Results for crystals that contain silver (volume per atom and Fermi velocity)

What follows are calculated volume per atom and Fermi velocity for 19 crystals that contain silver. I did the calculations in VASP 6.6.1 at the r2SCAN level. Unlike the other columns, the mean atomic mass needs no calculation. The formula determines it.

\begin{tabular}{lrrrr}
\hline
crystal & structure & volume per atom (Å³) & mean atomic mass (u) & mean Fermi velocity (×10⁵ m/s) \\
\hline
Li2AlAg & Heusler & 15.130 & 37.2 & 11.080 \\
Al3Ag & P-6m2 & 16.285 & 47.2 & 10.802 \\
Al2CuAg & Pmm2 & 14.854 & 56.3 & 8.740 \\
LiAlAg2 & Heusler & 15.459 & 62.4 & 12.741 \\
V3Ag & Cu3Au type & 14.308 & 65.2 & 2.380 \\
AlAg & NiAs type & 16.458 & 67.4 & 10.107 \\
CoAg & R-3m & 14.371 & 83.4 & 5.608 \\
Ni2AgSn & F-43m & 14.644 & 86.0 & 6.120 \\
NbCoAgRh & Pmmm & 14.383 & 90.7 & 3.984 \\
LaMgAg2 & Heusler & 23.574 & 94.7 & 4.205 \\
InNiAg2 & P3m1 & 16.974 & 97.3 & 5.767 \\
GaAgSn & R3m & 21.259 & 98.8 & 10.723 \\
ZrNbAg2 & Amm2 & 18.576 & 100.0 & 3.472 \\
AgMo & Cmme & 16.513 & 101.9 & 6.010 \\
GaAgTe2 & R-3m & 24.767 & 108.2 & 6.375 \\
InAgSn & R3m & 23.457 & 113.8 & 10.607 \\
HfAg3 & Cu3Au type & 18.526 & 125.5 & 3.625 \\
AgPt & WC type & 16.100 & 151.5 & 9.109 \\
AgPb & CsCl type & 23.692 & 157.5 & 11.809 \\
\hline
\end{tabular}

Of all the crystals here, LiAlAg2 has the highest Fermi velocity, 12.741 ×10⁵ m/s, and V3Ag the lowest Fermi velocity, 2.380 ×10⁵ m/s. I can't find any clear relation between Fermi velocity and volume per atom in this table.

The volume per atom of Al3Ag is 16.285 Å³ and that of InAgSn is 23.457 Å³, even though their Fermi velocities are nearly equal (10.802 ×10⁵ m/s and 10.607 ×10⁵ m/s). The 5 crystals that contain aluminium have a mean Fermi velocity of 10.694 ×10⁵ m/s. For the others it is 6.414 ×10⁵ m/s.